Crystals of space group P4mm and their density, band gap, effective hole mass and effective electron mass

For this table we took 17 crystals of space group P4mm and ran r2SCAN calculations in VASP to get their density, band gap, effective hole mass and effective electron mass.

```
crystal       density (g/cm³)  band gap (eV)  hole mass (mₑ)  electron mass (mₑ)
LaLuCu2Te2O2              7.8           1.46             0.4               1.454
CaTi2SnO6                 4.6           1.31             0.7               0.938
Ti2SnPb3O9                8.3           2.01             0.6               0.841
SrCaTi2O6                 4.5           2.26             1.3               0.616
ZrHfGe2O6                 6.1           1.66             0.7               0.524
ZrTiGe2O6                 4.8           1.72             0.7               0.432
CaTiPb2O6                 7.0           0.94             0.7               0.375
YScIn2N4                  6.7           1.02             0.7               0.342
PbZrO3                    7.9           2.55             0.6               0.336
ZrSnO3                    5.9           1.62             0.5               0.336
Sc2AlInN4                 5.4           0.60             0.6               0.308
Na2Mg2SbP                 2.8           1.33             0.5               0.291
Y2ScInN4                  6.1           0.85             0.4               0.290
BaTiPb2O6                 7.8           0.57             1.7               0.249
GeSnTeSe                  5.9           0.34             0.1               0.212
LaAg2BiSe2O2              8.0           0.73             0.7               0.194
Na2Cu2TeSe                5.1           0.75             0.3               0.132
```

On the whole, band gap and effective electron mass moved together here. Where the band gap was larger, the effective electron mass was mostly larger. PbZrO3 and CaTi2SnO6 were among the cases that broke the trend. With 2.55 eV, PbZrO3 had a band gap that was larger than the 1.31 eV of CaTi2SnO6, and still its effective electron mass of 0.336 mₑ was smaller than the 0.938 mₑ of CaTi2SnO6. CaTi2SnO6 had a band gap of 1.31 eV and Na2Mg2SbP one of 1.33 eV, nearly equal, yet the effective electron mass of CaTi2SnO6 was 0.938 mₑ and that of Na2Mg2SbP was 0.291 mₑ. We grouped together the 3 crystals that contain selenium. Their effective electron mass averaged 0.179 mₑ, while the other crystals averaged 0.524 mₑ. For effective electron mass, the range ran from 0.132 mₑ for Na2Cu2TeSe up to 1.454 mₑ for LaLuCu2Te2O2.